Using VASP and r2SCAN, we determined the density of states near the Fermi level, distance to the site's neighbours, change in volume per atom and substitution energy of 8 gallium-doped crystals. The table summarizes these results.

| crystal | crystal structure | defect | DOS within 0.4 eV of the Fermi level (states/eV per atom) | mean distance to neighbours (Å) | change in volume (%) | substitution energy (eV) |
|---|---|---|---|---|---|---|
| InPt7 | Fm-3m | Ga-doped, cell of 64 atoms | 1.1 | 2.77 | -0.5 | -0.14 |
| SrPd2Ge2 | I4/mmm | Ga-doped, cell of 25 atoms | 0.5 | 2.58 | 0.2 | -0.09 |
| Al2In | CdI2 type | Ga-doped, cell of 27 atoms | 0.4 | 3.01 | 0.4 | 0.02 |
| WSiC2 | P6_3mc | Ga-doped, cell of 32 atoms | 0.3 | 2.06 | 1.4 | 0.94 |
| CaSi2 | R-3m | Ga-doped, cell of 24 atoms | 0.1 | 2.41 | 0.9 | -0.30 |
| IrO2 | P4_2/mnm | Ga-doped, cell of 24 atoms | 0.5 | 1.97 | -0.8 | -2.69 |
| Sc2Al | P6_3/mmc | Ga-doped, cell of 36 atoms | 1.0 | 3.08 | -0.3 | -0.48 |
| TiTaSi2 | P-6m2 | Ga-doped, cell of 36 atoms | 0.5 | 2.81 | 0.4 | 0.17 |

The calculations placed Ga-doped WSiC2 at the top of the range in substitution energy, with 0.94 eV, and Ga-doped IrO2 at the bottom, with -2.69 eV. The substitution energy tended to rise with the change in volume per atom. The comparison of Ga-doped CaSi2 with Ga-doped SrPd2Ge2 ran counter to this: a change in volume per atom of 0.9 % against 0.2 % came with a substitution energy of -0.30 eV against -0.09 eV, so the substitution energy of Ga-doped CaSi2 was lower. A mean substitution energy of 0.27 eV was found for the 3 crystals that contain silicon, and one of -0.68 eV for the rest. Neutral defects were assumed throughout. Atoms added or removed were exchanged with the pure elements when computing defect energies.